# Calculated band gaps for crystals of space group R-3m

This table holds the band gaps of 15 crystals of space group R-3m, calculated with HSE06@PBE in GPAW. The geometries come from an earlier relaxation with LDA. Mean atomic mass is taken from the formula and is not an output of the runs.

| crystal | band gap (eV) | mean atomic mass (u) |
|---|---|---|
| NaGaF4 | 6.8 | 28 |
| NaInF4 | 6.6 | 36 |
| K2CdSe2O6 | 5.6 | 40 |
| K4CdP2 | 1.7 | 47 |
| BaSrZnMoO6 | 4.0 | 48 |
| K2BrCl | 6.0 | 48 |
| Rb2CdSe2O6 | 5.7 | 49 |
| NaTlF4 | 4.7 | 51 |
| K2Sn2O3 | 1.5 | 52 |
| NaICl2 | 3.1 | 55 |
| K2ICl | 5.0 | 60 |
| Rb2Sn2O3 | 1.5 | 65 |
| Rb2ICl | 5.0 | 83 |
| Ag2ICl | 1.6 | 95 |
| Pb2SeS | 0.5 | 131 |

I get the largest band gap for NaGaF4, at 6.8 eV, and the smallest band gap for Pb2SeS, at 0.5 eV. Sorting by band gap roughly reverses the order by mean atomic mass, since larger band gaps tend to come with lower mean atomic masses. K2ICl and K4CdP2 go against this. K2ICl has the larger band gap of the two, 5.0 eV compared with 1.7 eV, but its mean atomic mass, 60 u, is higher than the 47 u of K4CdP2. Mean band gap: 6.0 eV for the 3 crystals that contain fluorine, 3.4 eV for the others. I find a steady decrease in band gap when one element moves down its group: NaGaF4 6.8 eV, NaInF4 6.6 eV, NaTlF4 4.7 eV.